Calculations with MACE-MPA-0 in MACE supplied the maximum zone-centre phonon frequency without LO shift, elastic constant C44, Young's modulus and elastic constant C13 shown below for 16 crystals of four elements.

<table>
<tr><th>crystal</th><th>max. phonon at Γ, no LO shift (cm⁻¹)</th><th>C44 (GPa)</th><th>Young's modulus (GPa)</th><th>C13 (GPa)</th></tr>
<tr><td>Mn3Ga2Co6Sn (P-3m1)</td><td>245.01</td><td>73</td><td>214.0</td><td>77.8</td></tr>
<tr><td>KGdSn2O6 (P4/mmm)</td><td>725.60</td><td>75</td><td>213.8</td><td>90.6</td></tr>
<tr><td>NaTa2AgO6 (R3)</td><td>908.59</td><td>57</td><td>179.4</td><td>87.2</td></tr>
<tr><td>Sc2Ga3In3O12 (R3)</td><td>621.42</td><td>62</td><td>175.4</td><td>98.1</td></tr>
<tr><td>Ba2FeSnO6 (P4/mmm)</td><td>612.86</td><td>70</td><td>172.9</td><td>74.3</td></tr>
<tr><td>VCoRuSi6 (I4mm)</td><td>390.49</td><td>103</td><td>167.4</td><td>129.3</td></tr>
<tr><td>LaV2AgO6 (P4/mmm)</td><td>454.98</td><td>65</td><td>161.8</td><td>155.5</td></tr>
<tr><td>BaSi3GeO9 (P-6c2)</td><td>1063.07</td><td>60</td><td>161.8</td><td>79.7</td></tr>
<tr><td>ZrCdB2O6 (R-3)</td><td>1157.71</td><td>44</td><td>139.4</td><td>81.8</td></tr>
<tr><td>YTi2TaO8 (I-4m2)</td><td>875.73</td><td>9</td><td>102.9</td><td>126.4</td></tr>
<tr><td>GaInNi2Cu2 (P-6m2)</td><td>258.28</td><td>21</td><td>100.4</td><td>56.5</td></tr>
<tr><td>Al6As3P2N (P31m)</td><td>530.55</td><td>32</td><td>89.4</td><td>56.8</td></tr>
<tr><td>LiMg2In2Pd3 (P-4m2)</td><td>329.72</td><td>54</td><td>83.3</td><td>69.9</td></tr>
<tr><td>CoPtRuSi6 (I4mm)</td><td>340.69</td><td>47</td><td>70.7</td><td>158.0</td></tr>
<tr><td>Mg2CdHg3O6 (R3)</td><td>510.17</td><td>12</td><td>51.0</td><td>67.1</td></tr>
<tr><td>Ca2GaAgTe4 (I-42m)</td><td>179.46</td><td>6</td><td>16.5</td><td>27.5</td></tr>
</table>

No crystal in the table exceeds the Young's modulus of Mn3Ga2Co6Sn, which is 214.0 GPa, and none falls below that of Ca2GaAgTe4, which is 16.5 GPa. On the whole, the elastic constant C44 is higher where the Young's modulus is higher. One exception is YTi2TaO8: its Young's modulus of 102.9 GPa is higher than the 70.7 GPa of CoPtRuSi6, but its elastic constant C44, 9 GPa, is lower than that of CoPtRuSi6, 47 GPa. Another exception concerns NaTa2AgO6 and VCoRuSi6. Of the two, NaTa2AgO6 has the higher Young's modulus, 179.4 GPa as opposed to 167.4 GPa, whereas its elastic constant C44 is lower: 57 GPa for NaTa2AgO6 and 103 GPa for VCoRuSi6. Averaged over the 3 crystals that contain tin, the Young's modulus is 200.2 GPa. The remaining crystals average 115.3 GPa.